This table gives calculated values of the defect formation energy and maximum gap near the Fermi level for 7 nitrogen vacancies in crystals that contain nitrogen. The calculations were carried out with PBE in VASP 6.6.1.

```
crystal     crystal structure                                               defect  defect formation energy (eV)  max. gap near the Fermi level (eV)
AlGa2In3N6               P3m1            N vacancy (site 2 of 6), cell of 35 atoms                          1.02                                0.60
AlGa3In2N6               P3m1            N vacancy (site 1 of 6), cell of 35 atoms                          1.11                                0.73
YSc3AlN5                  R3m            N vacancy (site 3 of 5), cell of 29 atoms                          2.61                                0.52
Si3GeSn2N8                 Pm            N vacancy (site 2 of 8), cell of 27 atoms                          3.24                                0.91
ZnSiN2                    R3m  N vacancy (next to 3 Si and 1 Zn), cell of 27 atoms                          4.47                                0.62
GaAlN2                  P-4m2                          N vacancy, cell of 31 atoms                          4.52                                2.27
SiGeSnN4                   Pm            N vacancy (site 3 of 8), cell of 27 atoms                          4.62                                1.21
```

As a rule, though not without exceptions, the crystals whose defect formation energy is higher are also those whose maximum gap near the Fermi level is larger. Not every pair follows this rule. With 2.61 eV against 1.02 eV, the N vacancy in YSc3AlN5 has a higher defect formation energy than the N vacancy in AlGa2In3N6, but its maximum gap near the Fermi level is smaller: 0.52 eV compared with 0.60 eV.

The highest defect formation energy in the table belongs to the N vacancy in SiGeSnN4 (4.62 eV), while the N vacancy in AlGa2In3N6 has the lowest (1.02 eV). Grouping the table shows a difference in defect formation energy: a mean of 4.11 eV for the 3 crystals that contain silicon, and 2.31 eV for the rest.